The energy above the bulk and effective electron mass of 6 sheets that contain tungsten are given in the table below. None of these values is measured: each was calculated with r2SCAN+rVV10 in VASP.

| crystal | form | energy above the bulk (J/m²) | electron mass (mₑ) |
|---|---|---|---|
| WSe2 | single layer | 0.35 | 0.32 |
| Ag2WSe4 | 2 layers | 0.32 | 0.67 |
| W2TeS3 | 2 layers | 0.42 | 0.45 |
| WTe2 | 2 layers | 0.38 | 0.30 |
| WSeS | single layer | 0.38 | 0.33 |
| WMoO6 | single layer | 0.42 | 0.52 |

Averaged over the 3 crystals that contain selenium, the energy above the bulk is 0.35 J/m², compared with 0.41 J/m² for the rest. Knowing the energy above the bulk of a crystal in this table does not say much about its effective electron mass.